### The minimum optical phonon frequency, maximum zone-centre phonon frequency without LO shift and volume per atom of crystals of space group P6_3mc

The table below lists the minimum optical phonon frequency, maximum zone-centre phonon frequency without LO shift and volume per atom of 14 crystals of space group P6_3mc. All values were calculated with MACE-MPA-0+D3(BJ) in MACE.

```
crystal	min. optical phonon at Γ (cm⁻¹)	max. phonon at Γ, no LO shift (cm⁻¹)	volume per atom (Å³)
YAlCO	97.0	677.1	13.327
NbAlC2	68.6	523.1	13.101
YGaCO	68.0	498.6	13.400
NbGaC2	63.0	486.0	13.249
YScCO	61.4	560.6	15.269
YInCO	47.7	452.2	16.099
BiTeCl	24.1	214.8	32.596
In2SeS	23.9	276.3	28.788
MoSeS	22.7	433.1	18.809
NbTlC2	20.5	552.8	16.018
ZnHgSe2	17.9	222.1	25.968
Cd4HgSe5	10.8	189.0	29.115
TiSiO4	-81.7	1075.8	20.688
SnSiO4	-140.8	1097.0	22.762
```

There is a tendency here: a larger volume per atom usually goes along with a lower minimum optical phonon frequency. The trend is not followed by BiTeCl and TiSiO4. The volume per atom of BiTeCl is larger (32.596 Å³, against 20.688 Å³ for TiSiO4), while the minimum optical phonon frequency of BiTeCl, at 24.1 cm⁻¹, is higher than the -81.7 cm⁻¹ of TiSiO4. When reading the phonon frequencies, keep one rule in mind. Negative values are really imaginary frequencies, and their presence shows that the structure is not stable in this form.